We calculate the elastic constant C33, elastic constant C11 and minimum direct gap of 9 crystals that contain phosphorus with r2SCAN in VASP and collect the values in the table below. We obtain the mean atomic mass from the formula, not from the calculations. Calculations of this kind do not show whether all of these crystals can be made, and some of them exist only on paper.

| crystal | structure | mean atomic mass (u) | C33 (GPa) | C11 (GPa) | minimum direct gap (eV) |
|---|---|---|---|---|---|
| Al3AsP2 | I-4m2 | 36.3 | 130.7 | 162.52 | 2.2 |
| Al3As2P | I-4m2 | 43.6 | 123.7 | 154.01 | 2.2 |
| Al3GaAs3P | R3m | 50.8 | 160.0 | 150.48 | 1.9 |
| CsMg4As2P | P4/mmm | 51.4 | 45.6 | 88.56 | 1.7 |
| Al3P2N | I-4m2 | 26.2 | 146.8 | 218.81 | 1.3 |
| CdGeP2 | I-42d | 61.7 | 100.6 | 113.41 | 1.2 |
| InBSbP | R3m | 69.6 | 189.0 | 144.86 | 0.8 |
| CdSnP2 | I-42d | 73.3 | 90.9 | 93.03 | 0.8 |
| In2BAsP2 | I-4m2 | 62.9 | 150.2 | 134.64 | 0.2 |

The elastic constant C11 ranges from 88.56 GPa for CsMg4As2P to 218.81 GPa for Al3P2N. A higher elastic constant C11 tends to go with a lower mean atomic mass. InBSbP and CsMg4As2P go against this tendency: InBSbP has the higher elastic constant C11 (144.86 GPa against 88.56 GPa), yet its mean atomic mass is higher (69.6 u against 51.4 u). Crystals that contain aluminium (4 of them) reach a mean elastic constant C11 of 171.45 GPa, against 114.90 GPa for the rest.